Effective electron mass and minimum direct gap of crystals of four elements

The table holds calculated effective electron mass and minimum direct gap. It covers 8 crystals of four elements. The calculations used r2SCAN in VASP 6.6.1. A relaxation with LDA preceded these calculations. The mean atomic mass is taken directly from the formula.

| crystal | structure | electron mass (mₑ) | mean atomic mass (u) | minimum direct gap (eV) |
|---|---|---|---|---|
| Cs2YAsSe | P-6m2 | 0.255 | 102 | 0.38 |
| Li3Hg2SbO6 | C2/m | 0.336 | 53 | 1.42 |
| ZrSnPb2O6 | R3m | 0.351 | 72 | 3.50 |
| Mg6ZnCdO8 | Cmmm | 0.354 | 28 | 2.69 |
| GaInCu2O4 | P2/m | 0.501 | 47 | 1.11 |
| Sc2AlGaO6 | P-6m2 | 0.595 | 28 | 4.22 |
| Pb3AsPO8 | R3m | 0.602 | 66 | 3.79 |
| BaZr2PbO6 | Cmmm | 0.605 | 62 | 3.82 |

The minimum direct gap and the effective electron mass tend to rise together. A larger minimum direct gap usually comes with a larger effective electron mass. Not every pair fits. For ZrSnPb2O6 the minimum direct gap is 3.50 eV and the effective electron mass is 0.351 mₑ. For GaInCu2O4 they are 1.11 eV and 0.501 mₑ. The effective electron mass of ZrSnPb2O6 is smaller, although its minimum direct gap is larger. The largest effective electron mass belongs to BaZr2PbO6, at 0.605 mₑ. The smallest effective electron mass belongs to Cs2YAsSe, at 0.255 mₑ.